**The change in volume per atom, distance to the site's neighbours and gap between filled and empty levels of point defects in crystals that contain aluminium**

This table collects the change in volume per atom, distance to the site's neighbours and gap between filled and empty levels of 12 point defects in crystals that contain aluminium. Each value was calculated in the unnamed code with HSE06.

```
crystal,crystal structure,defect,change in volume (%),mean distance to neighbours (Å),gap between filled and empty levels (eV)
AlBiO3,R3c,7.14% Sb,0.33,2.3709,4.10
Al4C3,R-3m,"Tl-doped, cell of 49 atoms",1.84,2.0805,2.32
AlAgS2,P3m1,"Zn-doped, cell of 36 atoms",-0.10,2.4626,0.00
AlP,zinc blende,12.5% Br,3.97,2.9728,1.27
AlAgO2,Pna2_1,"Zn-doped, cell of 32 atoms",0.63,1.9556,0.61
LaAlO3,R-3c,"Lu-doped, cell of 40 atoms",-0.73,2.6407,5.76
MgAl2O4,spinel,3.12% Se,2.78,2.3565,5.31
AlCuO2,P6_3/mmc,"As-doped, cell of 32 atoms",4.24,2.0748,2.44
CaAl2O4,P2_1/m,"Hg-doped, cell of 56 atoms",3.22,2.1389,1.90
BaAl2O4,P6_322,25% Pb,8.54,2.1716,0.91
AlAs,zinc blende,3.7% Bi,1.28,2.6390,1.93
Al4Ga2As3P3,P3m1,"Be-doped, cell of 48 atoms",-1.14,2.2522,0.00
```

Knowing the gap between filled and empty levels of a crystal in this table gives no clear indication of its distance to the site's neighbours. The mean gap between filled and empty levels is 3.00 eV among the 7 crystals that contain oxygen and 1.10 eV among the others. Although the gap between filled and empty levels of Hg-doped CaAl2O4 (1.90 eV) is close to that of AlAs with 3.7% Bi (1.93 eV), their distance to the site's neighbours differs clearly: 2.1389 Å against 2.6390 Å.